## Calculated work function and density of states near the Fermi level for films with (001) faces

This report covers 13 films with (001) faces. Their work function and density of states near the Fermi level were obtained from LDA calculations carried out with GPAW.

| crystal | crystal structure | film | work function (eV) | DOS within 0.2 eV of the Fermi level (states/eV per atom) |
|---|---|---|---|---|
| Co2NiSi6(001) | Immm | 11.2 Å | 5.16 | 0.447 |
| Ni2SiGe(001) | P2_1 | 9.1 Å | 4.79 | 0.300 |
| CaGe(001) | Cmcm | 3.9 Å | 3.10 | 1.145 |
| ScZr2C3(001) | I4/mmm | 20.8 Å | 4.63 | 0.400 |
| WSiGe(001) | Cmcm | 4.6 Å | 4.85 | 0.908 |
| CuS(001) | Cmcm | 5.3 Å | 5.76 | 0.959 |
| MgAg2(001) | Immm | 8.8 Å | 4.52 | 0.297 |
| W3Si4Ge2(001) | C2/m | 13.7 Å | 4.59 | 0.523 |
| YTiO3(001) | Pnma | 10.4 Å | 3.34 | 0.595 |
| Ta2VC3(001) | Immm | 4.6 Å | 4.47 | 0.710 |
| TiVSi4(001) | P2/c | 8.7 Å | 4.87 | 0.591 |
| PtMo(001) | Pmma | 9.8 Å | 5.41 | 0.881 |
| Ba2IrO4(001) | – | 13 Å, Ba at the surface | 2.32 | 0.492 |

The density of states near the Fermi level does not follow the work function in any clear way across these crystals.